### Crystals that contain phosphorus and their heat capacity at 300 K, volume per atom and c-axis thermal expansion coefficient at 300 K

The table lists the heat capacity at 300 K, volume per atom and c-axis thermal expansion coefficient at 300 K of 13 crystals that contain phosphorus. We calculate all values with PBEsol in VASP.

```
crystal    structure  isobaric heat capacity at 300 K (J/(K·mol of atoms))  volume per atom (Å³)  c-axis thermal expansion coefficient at 300 K (×10⁻⁶/K)
ScPO4       I4_1/amd                                                 16.42                 10.46                                                     5.33
Al2PN            R3m                                                 19.04                 14.96                                                     1.09
Ga2BP3          P3m1                                                 20.36                 17.15                                                     3.18
InBP2            R3m                                                 20.55                 17.86                                                     5.04
Ga2PN           P3m1                                                 20.79                 15.52                                                     3.47
GaInBP3         P3m1                                                 21.01                 18.77                                                     1.52
Li3P        P6_3/mmc                                                 21.02                 14.34                                                    16.37
MoP          WC type                                                 21.36                 14.14                                                     4.96
GaAlP2           R3m                                                 21.38                 20.29                                                     4.33
Al2InAsP2       P3m1                                                 21.93                 22.82                                                     3.63
Al3Sb2P         P3m1                                                 22.28                 26.18                                                     2.59
GaInP2          P3m1                                                 22.35                 22.68                                                     4.23
CaZn2P2        P-3m1                                                 23.25                 18.53                                                    16.89
```

The highest heat capacity at 300 K we find is that of CaZn2P2, 23.25 J/(K·mol of atoms), and the lowest heat capacity at 300 K is that of ScPO4, 16.42 J/(K·mol of atoms). Crystals with a higher heat capacity at 300 K tend to have a larger volume per atom as well. The trend breaks for MoP and Ga2BP3. Although the heat capacity at 300 K of MoP is higher (21.36 J/(K·mol of atoms), compared with 20.36 J/(K·mol of atoms) for Ga2BP3), the volume per atom of MoP is smaller (14.14 Å³, compared with 17.15 Å³).